# Results for crystals that contain sulfur: formation energy and mean nearest-neighbour distance

The table below lists the formation energy and mean nearest-neighbour distance of 10 crystals that contain sulfur, as calculated with r2SCAN in VASP 6.6.1.

```
crystal    structure  formation energy (eV/atom)  mean nearest-neighbour distance (Å)
Zn2SeS          P3m1                      -0.899                                 2.36
Zn4Se3S           Cc                      -0.874                                 2.39
Pt2SeS          P4_2                      -0.413                                 2.38
Ba2SO             Cc                      -2.486                                 2.66
ZnAg2PbS4      I-42m                      -0.362                                 2.42
TiCrAgS4        Imma                      -1.068                                 2.43
AgGaS2          P3m1                      -0.493                                 2.44
BaS        NiAs type                      -2.329                                 3.22
Au3AsS4        I-42m                       0.095                                 2.35
Na4ZnCdS4       I222                      -1.122                                 2.54
```

The two properties tend to move in opposite directions: where the formation energy is higher, the mean nearest-neighbour distance is usually smaller. The tendency does not hold for ZnAg2PbS4 and Zn2SeS. Here the crystal with the higher formation energy is ZnAg2PbS4 (-0.362 eV/atom against -0.899 eV/atom), but the mean nearest-neighbour distance of ZnAg2PbS4 (2.42 Å) is larger than that of Zn2SeS (2.36 Å). Looking at the formation energy column, Au3AsS4 stands at the top with 0.095 eV/atom, whereas Ba2SO, at -2.486 eV/atom, has the lowest formation energy of the table.

Calculations of this kind do not show whether all of these crystals can be made, and some of them exist only on paper.